Band gap on the k-point mesh, volume per atom and maximum atomic spin moment for a set of crystals that contain cobalt

Below are the band gap on the k-point mesh, volume per atom and maximum atomic spin moment for 8 crystals that contain cobalt, calculated with PBE+U as implemented in VASP 6.6.1. Zero stands for any gap under 0.1 eV.

```
crystal             gap on the k-point mesh (eV)  volume per atom (Å³)  max. spin moment of an atom (μB)
RbCoP3O9 (P-6c2)                            3.35                  14.3                               2.8
CsCoNO4 (Pna2_1)                            2.69                  14.8                               2.7
Cs5FeCo2O6 (I-42d)                          1.92                  23.7                               4.1
FeCoAg2F7 (Ima2)                            1.59                  14.1                               4.4
V6Cr2CoO18 (P-1)                            1.30                  11.4                               2.9
VFeCo2O6 (P-1)                              1.02                  10.0                               4.3
Zr2CoCu2F14 (C2/m)                          0.43                  14.1                               2.8
Mn8CoNiO10 (P1)                             0.11                  13.7                               4.6
```

Of all the entries, Cs5FeCo2O6 shows the largest volume per atom (23.7 Å³) and VFeCo2O6 the smallest (10.0 Å³). As a rough rule in this table, the band gap on the k-point mesh is larger for crystals whose volume per atom is larger, although not every pair follows it.

The trend breaks for Cs5FeCo2O6 relative to RbCoP3O9, where a larger volume per atom (23.7 Å³ rather than 14.3 Å³) comes with a band gap on the k-point mesh that is smaller, namely 1.92 eV rather than 3.35 eV. Zr2CoCu2F14 versus V6Cr2CoO18 breaks the pattern too. Although Zr2CoCu2F14 is the one with the larger volume per atom (14.1 Å³, where V6Cr2CoO18 has 11.4 Å³), its band gap on the k-point mesh is smaller, with 0.43 eV for Zr2CoCu2F14 compared with 1.30 eV for V6Cr2CoO18. Despite a very similar volume per atom, 14.3 Å³ and 14.1 Å³, the band gap on the k-point mesh of RbCoP3O9 (3.35 eV) is clearly different from that of FeCoAg2F7 (1.59 eV). These results do not show whether each crystal can be made in practice, and some of them exist only on paper.